For 8 crystals of three elements, the density, shear modulus and Debye temperature given below were obtained from LDA calculations carried out in GPAW.

```
crystal          structure  density (g/cm³)  shear modulus (GPa)  elastic Debye temperature (K)
CaMgSe2             P4/mmm              4.1                39.85                          363.6
GaIn3Sb4             P-43m              5.9                24.19                          212.5
InBP2                P-4m2              4.6                57.72                          457.8
Al2NiCu             P4/mmm              6.2                72.86                          501.9
CsCaCl3   cubic perovskite              3.2                17.03                          249.1
In4SbAs3             P-43m              5.8                25.73                          228.4
ScAlO3                 R32              4.1               112.38                          815.4
Al3As2P               P3m1              3.4                43.14                          426.8
```

A comparison of the shear modulus and density columns reveals no consistent trend. The highest density in the table belongs to Al2NiCu (6.2 g/cm³), the lowest density to CsCaCl3 (3.2 g/cm³). Averaged over the 3 crystals that contain indium, the density is 5.4 g/cm³. For the remaining crystals the mean is 4.2 g/cm³.